For 11 crystals that contain indium, we calculated the band gaps with HSE06, using VASP. The results are collected in the table. For the structure relaxation, PBEsol was used, which is not the method behind the values shown here. The column with the mean atomic mass was not calculated in the simulations but taken from the formula of each crystal.

\begin{tabular}{lrr}
\hline
crystal & mean atomic mass (u) & band gap (eV) \\
\hline
Al2InF9 (P4/mmm) & 28.31 & 6.982 \\
NaInO2 (R-3m) & 42.45 & 3.552 \\
LiInO2 (P4\_12\_12) & 38.44 & 3.266 \\
ScAl4InN6 (P3m1) & 29.31 & 2.799 \\
InAlN2 (I-42d) & 42.45 & 2.580 \\
InPbI3 (Cmcm) & 140.54 & 2.306 \\
Na3In2F5 (I4/mmm) & 39.36 & 2.152 \\
Al3In3AsP5 (P3m1) & 54.60 & 1.587 \\
Al2InAsP4 (P3m1) & 45.95 & 0.000 \\
AlGaInSb3 (I4mm) & 96.13 & 0.000 \\
GaInBSb3 (P3m1) & 93.44 & 0.000 \\
\hline
\end{tabular}

Crystals with a higher mean atomic mass tend to have a smaller band gap. Not every pair fits. Take InPbI3 (mean atomic mass 140.54 u, band gap 2.306 eV) and Al2InAsP4 (mean atomic mass 45.95 u, band gap 0.000 eV): InPbI3 has the higher mean atomic mass, yet its band gap is larger.